Summary of surface energy and band gap across films that contain indium

I've put the surface energy and band gap of 17 films that contain indium into the table below. The figures come from PBEsol calculations run in the unnamed code.

```
crystal             crystal structure    film  surface energy (J/m²)  band gap (eV)
In5As3N2(11-20)                   R3m   7.9 Å                  0.336           0.44
InAgS2(010)                    Pna2_1  12.3 Å                  0.384           1.00
In4As2PN(11-20)                   R3m  10.2 Å                  0.387           0.40
In2SbAs(110)                    I-42d   6.7 Å                  0.517           0.20
In5Ag2(001)                      C2/m  21.3 Å                  0.529           0.00
AlIn4As2P3(11-20)                 R3m   6.2 Å                  0.670           0.52
InAg2BS4(100)                     I-4  13.9 Å                  0.674           1.08
Al2GaInP4(11-20)                  R3m   3.9 Å                  0.697           1.98
Al2In3As2P3(11-20)                R3m   6.1 Å                  0.709           0.55
AlGaInP3(11-20)                  P3m1   7.9 Å                  0.784           1.27
In5As4P(100)                      I-4  14.3 Å                  0.789           0.72
In2Ge2O7(110)                    C2/m   5.2 Å                  0.972           1.71
In3Ru(100)                   P4_2/mnm  14.0 Å                  1.548           0.00
Y2GaInN4(11-20)                  R-3m   6.7 Å                  1.653           0.62
InN(110)                    rock salt  11.5 Å                  1.691           0.00
V2In(100)                      I4/mmm   6.3 Å                  2.296           0.00
Al2GaInN4(100)                    I-4   9.1 Å                  2.621           0.45
```

The band gap and the surface energy seem to vary quite independently of each other in these crystals. If you take the 6 crystals that contain arsenic, their mean surface energy comes to 0.568 J/m², against 1.259 J/m² for the remainder.